Electron affinity and ionisation energy across films that contain selenium

The numbers below are calculated, not measured: electron affinity and ionisation energy for 6 films that contain selenium, obtained with r2SCAN+D3(BJ)-ATM in the unnamed code. The crystal structures were relaxed beforehand with r2SCAN, not with the method used for these values.

```
crystal	crystal structure	film	electron affinity (eV)	ionisation energy (eV)
ZnCdSe2(11-20)	P3m1	12.4 Å	4.05	5.971
Cd3Hg2Se2S3(11-20)	R3m	6.4 Å	4.29	5.814
MgCd5SeS5(10-10)	P31m	12.4 Å	4.10	6.367
Cu2GeSe3(010)	Cc	17.9 Å	4.65	4.901
Zn4SeS3(11-20)	P3m1	9.6 Å	3.32	6.199
HfGeSe(100)	P4/nmm	7.4 Å	4.50	4.629
```

In this set, MgCd5SeS5(10-10) has the highest ionisation energy, 6.367 eV, and HfGeSe(100) the lowest, 4.629 eV. On the whole, ionisation energy and electron affinity move in opposite directions here. Where the ionisation energy is higher, the electron affinity is usually smaller. MgCd5SeS5(10-10) and ZnCdSe2(11-20) go against the trend. The ionisation energy is higher for MgCd5SeS5(10-10) (6.367 eV versus 5.971 eV), but the electron affinity of MgCd5SeS5(10-10) (4.10 eV) is larger than that of ZnCdSe2(11-20) (4.05 eV). The 3 crystals that contain sulfur have a mean ionisation energy of 6.127 eV, and the rest have a mean of 5.167 eV.